Data on maximum zone-centre phonon frequency without LO shift, mean nearest-neighbour distance and minimum optical phonon frequency for crystals of space group Pm-3m

This table gives the maximum zone-centre phonon frequency without LO shift, mean nearest-neighbour distance and minimum optical phonon frequency of 16 crystals of space group Pm-3m. Every value was computed with r2SCAN using the unnamed plane-wave code.

```json
[
  {"crystal": "ScAl3N4", "max. phonon at Γ, no LO shift (cm⁻¹)": 723.97, "mean nearest-neighbour distance (Å)": 2.095, "min. optical phonon at Γ (cm⁻¹)": 260.83},
  {"crystal": "Sc3InB", "max. phonon at Γ, no LO shift (cm⁻¹)": 460.38, "mean nearest-neighbour distance (Å)": 2.535, "min. optical phonon at Γ (cm⁻¹)": 119.42},
  {"crystal": "Cd3HgO4", "max. phonon at Γ, no LO shift (cm⁻¹)": 376.88, "mean nearest-neighbour distance (Å)": 2.374, "min. optical phonon at Γ (cm⁻¹)": 77.65},
  {"crystal": "Ba3SrTe4", "max. phonon at Γ, no LO shift (cm⁻¹)": 108.82, "mean nearest-neighbour distance (Å)": 3.492, "min. optical phonon at Γ (cm⁻¹)": 44.49},
  {"crystal": "Sc3AlN4", "max. phonon at Γ, no LO shift (cm⁻¹)": 575.71, "mean nearest-neighbour distance (Å)": 2.206, "min. optical phonon at Γ (cm⁻¹)": -113.89},
  {"crystal": "ErRh3C", "max. phonon at Γ, no LO shift (cm⁻¹)": 332.04, "mean nearest-neighbour distance (Å)": 2.239, "min. optical phonon at Γ (cm⁻¹)": 107.72},
  {"crystal": "ThB6", "max. phonon at Γ, no LO shift (cm⁻¹)": 1324.12, "mean nearest-neighbour distance (Å)": 1.823, "min. optical phonon at Γ (cm⁻¹)": 180.39},
  {"crystal": "Y3CuN", "max. phonon at Γ, no LO shift (cm⁻¹)": 375.36, "mean nearest-neighbour distance (Å)": 2.564, "min. optical phonon at Γ (cm⁻¹)": 60.36},
  {"crystal": "LaB6", "max. phonon at Γ, no LO shift (cm⁻¹)": 1257.77, "mean nearest-neighbour distance (Å)": 1.860, "min. optical phonon at Γ (cm⁻¹)": 191.02},
  {"crystal": "ScRh3C", "max. phonon at Γ, no LO shift (cm⁻¹)": 392.38, "mean nearest-neighbour distance (Å)": 2.203, "min. optical phonon at Γ (cm⁻¹)": 119.84},
  {"crystal": "CaCd3O4", "max. phonon at Γ, no LO shift (cm⁻¹)": 401.83, "mean nearest-neighbour distance (Å)": 2.362, "min. optical phonon at Γ (cm⁻¹)": 101.59},
  {"crystal": "NiPd3Si8", "max. phonon at Γ, no LO shift (cm⁻¹)": 375.47, "mean nearest-neighbour distance (Å)": 2.397, "min. optical phonon at Γ (cm⁻¹)": 74.98},
  {"crystal": "Lu3ScS4", "max. phonon at Γ, no LO shift (cm⁻¹)": 311.53, "mean nearest-neighbour distance (Å)": 2.665, "min. optical phonon at Γ (cm⁻¹)": 71.52},
  {"crystal": "Sc3AgN", "max. phonon at Γ, no LO shift (cm⁻¹)": 424.13, "mean nearest-neighbour distance (Å)": 2.393, "min. optical phonon at Γ (cm⁻¹)": 115.98},
  {"crystal": "TiMo3N4", "max. phonon at Γ, no LO shift (cm⁻¹)": 445.10, "mean nearest-neighbour distance (Å)": 2.150, "min. optical phonon at Γ (cm⁻¹)": -352.48},
  {"crystal": "Sc3InC", "max. phonon at Γ, no LO shift (cm⁻¹)": 454.39, "mean nearest-neighbour distance (Å)": 2.460, "min. optical phonon at Γ (cm⁻¹)": 141.32}
]
```

In general, a larger mean nearest-neighbour distance goes with a lower maximum zone-centre phonon frequency without LO shift in this table. For Sc3InB (mean nearest-neighbour distance 2.535 Å, maximum zone-centre phonon frequency without LO shift 460.38 cm⁻¹) and ErRh3C (mean nearest-neighbour distance 2.239 Å, maximum zone-centre phonon frequency without LO shift 332.04 cm⁻¹), the tendency fails: the larger mean nearest-neighbour distance belongs to Sc3InB, yet its maximum zone-centre phonon frequency without LO shift is higher. Among all entries, Ba3SrTe4 shows the largest mean nearest-neighbour distance (3.492 Å) and ThB6 the smallest (1.823 Å).

Negative entries in the phonon table denote imaginary frequencies, which indicate that the structure is not stable in this form.